## Formation energy, mean nearest-neighbour distance and density for a set of crystals of space group Imm2

For 7 crystals of space group Imm2, the formation energy, mean nearest-neighbour distance and density were calculated with rev-vdW-DF2 using VASP 6.6.1, and the results are collected in the table below.

| crystal | formation energy (eV/atom) | mean nearest-neighbour distance (Å) | density (g/cm³) |
|---|---|---|---|
| W3SnSe8 | -0.303 | 2.567 | 8.122 |
| Nb3WTe8 | -0.336 | 2.775 | 7.802 |
| Sn2Te3Se | -0.120 | 2.865 | 6.051 |
| CuBrCl | -0.530 | 2.311 | 3.841 |
| Si3C2 | 0.438 | 1.970 | 2.923 |
| ScB7N8 | -0.780 | 1.499 | 2.506 |
| AlB3P4 | 0.077 | 1.931 | 2.313 |

The largest mean nearest-neighbour distance in the table belongs to Sn2Te3Se, at 2.865 Å, while the smallest is that of ScB7N8, at 1.499 Å. In most cases, a higher density is accompanied by a larger mean nearest-neighbour distance. The tendency does not hold for W3SnSe8 and Sn2Te3Se. The density is 8.122 g/cm³ for W3SnSe8 and 6.051 g/cm³ for Sn2Te3Se, but the mean nearest-neighbour distance of W3SnSe8, 2.567 Å, is smaller than the 2.865 Å of Sn2Te3Se.